Antimony-doped crystals: change in volume per atom, substitution energy and distance to the site's neighbours

The table lists 9 antimony-doped crystals. For each, it gives the change in volume per atom, substitution energy and distance to the site's neighbours. All values were calculated with PBE+D3(BJ) in VASP.

| crystal | crystal structure | defect | change in volume (%) | substitution energy (eV) | mean distance to neighbours (Å) |
|---|---|---|---|---|---|
| WMoSe4 | P-6m2 | Sb-doped, +2.4% biaxial strain in the (0001) plane, cell of 24 atoms | -0.17 | 4.250 | 2.6725 |
| VW2MoS8 | Pmm2 | Sb-doped, cell of 24 atoms | 4.04 | 5.340 | 2.5444 |
| ZrHf2Se4S2 | P3m1 | Sb-doped, cell of 36 atoms | 0.07 | 2.390 | 2.9126 |
| TiSn2Se5S | P3m1 | Sb-doped, cell of 36 atoms | 0.27 | 1.374 | 3.0068 |
| W2TeSe3 | P3m1 | Sb-doped, cell of 24 atoms | -0.41 | 1.123 | 2.7795 |
| W3MoTe2Se6 | Pmm2 | Sb-doped, cell of 24 atoms | -0.55 | 1.211 | 2.7718 |
| TaMoSe2S2 | R3m | Sb-doped, cell of 24 atoms | 0.24 | 1.621 | 2.7562 |
| W4TeSe7 | P3m1 | Sb-doped, cell of 48 atoms | 0.40 | 2.042 | 2.7475 |
| TaWMo2Se8 | Pmm2 | Sb-doped, cell of 24 atoms | 0.05 | 1.884 | 2.7526 |

Compare the substitution energy with the distance to the site's neighbours. Crystals with a higher substitution energy mostly have a smaller distance to the site's neighbours. This is a tendency, not a rule. Sb-doped ZrHf2Se4S2 and Sb-doped TaMoSe2S2 break this trend. Sb-doped ZrHf2Se4S2 has the higher substitution energy of the two, 2.390 eV against 1.621 eV. Yet its distance to the site's neighbours is larger: 2.9126 Å against 2.7562 Å.

Split the table into two groups. The 6 crystals that contain tungsten have a mean distance to the site's neighbours of 2.7114 Å. The rest average 2.8919 Å. The top value of the distance to the site's neighbours belongs to Sb-doped TiSn2Se5S: 3.0068 Å. The bottom value belongs to Sb-doped VW2MoS8: 2.5444 Å. Two conventions apply. The defects are neutral. Atoms are exchanged with the pure elements.